**Point defects in crystals that contain sulfur and their calculated defect formation energy, outward shift of the neighbours and maximum shift of a host atom**

This table gives the defect formation energy, outward shift of the neighbours and maximum shift of a host atom of 11 point defects in crystals that contain sulfur as calculated with PET-OMat-S in UPET.

```
crystal    crystal structure                                                                   defect  defect formation energy (eV)  mean outward shift of neighbours (Å)  max. shift of a host atom (Å)
Cd2SeS                 I-42d                                       Se-on-S antisite, cell of 40 atoms                           0.1                                 0.088                           0.09
CdHgSeS                  R3m                                       S-on-Se antisite, cell of 28 atoms                           0.1                                -0.086                           0.10
Zr5S8                   R-3m                                S vacancy (4-fold site), cell of 25 atoms                           1.0                                 0.073                           0.12
Sb2S3                      –                         S vacancy (3-fold site), sheet, cell of 29 atoms                           1.0                                -0.159                           0.65
MgIn4HgS8              F-43m                      S vacancy (next to 1 Hg and 3 In), cell of 27 atoms                           1.1                                -0.253                           1.52
LiGaS2                Pmn2_1                      S vacancy (next to 1 Ga and 3 Li), cell of 31 atoms                           1.5                                 0.089                           0.60
Al2SeS                     –               Al vacancy (next to 1 Al and 3 S), sheet, cell of 35 atoms                           2.1                                -0.619                           1.30
MgCdS2                  R-3m                                              S vacancy, cell of 27 atoms                           2.4                                -0.190                           0.67
ZnCd2S3                 Imm2                                             Zn vacancy, cell of 29 atoms                           4.2                                 0.030                           0.12
MgCd2SeS2                 Cm  Mg vacancy, −2.4% biaxial strain in the (11-20) plane, cell of 23 atoms                           5.1                                -0.003                           0.27
BaZrS3                  Pnma                                             Zr vacancy, cell of 39 atoms                           6.7                                -0.263                           1.86
```

In most pairs of crystals, the one with the larger outward shift of the neighbours has the smaller maximum shift of a host atom. The outward shift of the neighbours of the S vacancy in LiGaS2 is larger than that of the S-on-Se antisite in CdHgSeS, 0.089 Å compared with -0.086 Å, and still its maximum shift of a host atom is larger: 0.60 Å for the S vacancy in LiGaS2, 0.10 Å for the S-on-Se antisite in CdHgSeS. In the outward shift of the neighbours column, the top value is found for the S vacancy in LiGaS2 and the bottom value for the Al vacancy in Al2SeS, 0.089 Å and -0.619 Å respectively. The defects are neutral, and their energies are for atoms exchanged with the pure elements.